### Mean nearest-neighbour distance and density in a set of crystals of space group P4/mmm that contain sulfur

The following table gives the mean nearest-neighbour distance and density for 9 crystals of space group P4/mmm that contain sulfur. The values are results of PET-MAD-S 1.6 calculations run in UPET. The mean atomic mass in the table is not a calculated result but follows directly from the chemical formula.

```
crystal       mean nearest-neighbour distance (Å)  mean atomic mass (u)  density (g/cm³)
Hf2H4SeS                                    2.097                    59              5.1
Li4SO                                       2.172                    13              1.8
Na4Cd2CS2                                   2.606                    44              3.5
Sn2SN                                       2.666                    71              6.2
Ba3ZnP2S                                    2.735                    82              4.1
CdSnSeS                                     2.857                    86              6.0
CdHgTeS                                     2.878                   118              7.9
Cd2Pb2TeSe2S                                2.906                   120              7.3
Pb4Te2SeS                                   3.166                   149              7.8
```

- Ordering the crystals by mean atomic mass shows that the density mostly follows. Those with a higher mean atomic mass usually have a higher density.
- A counterexample is provided by Ba3ZnP2S and Hf2H4SeS. The former has the higher mean atomic mass, 82 u as opposed to 59 u, but the lower density, 4.1 g/cm³ as opposed to 5.1 g/cm³.
- Although the atoms of Ba3ZnP2S are heavier than those of Hf2H4SeS, Ba3ZnP2S has the lower density. This follows entirely from the volume per atom, which is 33.38 Å³ for Ba3ZnP2S and 19.23 Å³ for Hf2H4SeS.